The table lists the bulk modulus and elastic constant C13 of 7 crystals that contain nitrogen, calculated with PET-OMat-S in UPET 0.3.1.

```
crystal      structure  bulk modulus (GPa)  C13 (GPa)
ZrHf6C4N3          R3m              237.75      138.4
Hf2TaNbC2N2        R3m              263.80      172.1
ZrNb2MoN4         P3m1              279.49      205.8
HfVN2           P4/mmm              239.02       98.5
Sc3In2N5        I4/mmm              180.14      121.5
MgSnN2            R-3m              148.98       43.2
GaB2PN2          I-4m2              192.14      116.0
```

No crystal here exceeds ZrNb2MoN4 in elastic constant C13, and none falls below MgSnN2. Crystals with a higher bulk modulus tend to have a higher elastic constant C13 as well, though not without exception. Compare HfVN2 and Sc3In2N5: the first has the higher bulk modulus, 239.02 GPa against 180.14 GPa, but its elastic constant C13 is lower, 98.5 GPa against 121.5 GPa.

The calculations say nothing about whether each of these crystals can be made. Some of them have so far existed only on paper.